The 8 crystals that contain boron in the table were treated with PBE+D3 in CP2K, and their mean nearest-neighbour distance and band gap are given as calculated. The mean atomic mass is independent of the calculations, being determined by the formula.

| crystal | structure | mean nearest-neighbour distance (Å) | band gap (eV) | mean atomic mass (u) |
|---|---|---|---|---|
| AlBAs2 | P3m1 | 2.217 | 0.251 | 46.9 |
| GaBAs2 | P3m1 | 2.217 | 0.000 | 57.6 |
| InB3Sb2P2 | Pm | 2.072 | 0.000 | 56.6 |
| Ga2BAs3 | P3m1 | 2.279 | 0.000 | 62.5 |
| AlBSbP | Pmm2 | 2.190 | 0.000 | 47.6 |
| InBPN | P3m1 | 1.825 | 0.000 | 42.7 |
| AlBSb2 | P3m1 | 2.422 | 0.000 | 70.3 |
| InBAs2 | P3m1 | 2.291 | 0.000 | 68.9 |

AlBSb2 has the largest mean nearest-neighbour distance in the table, at 2.422 Å, and InBPN the smallest, at 1.825 Å. Crystals with a larger mean nearest-neighbour distance tend to have a higher mean atomic mass as well. Compared with InB3Sb2P2, AlBAs2 has a larger mean nearest-neighbour distance (2.217 Å against 2.072 Å) but a lower mean atomic mass (46.9 u against 56.6 u), contrary to the trend.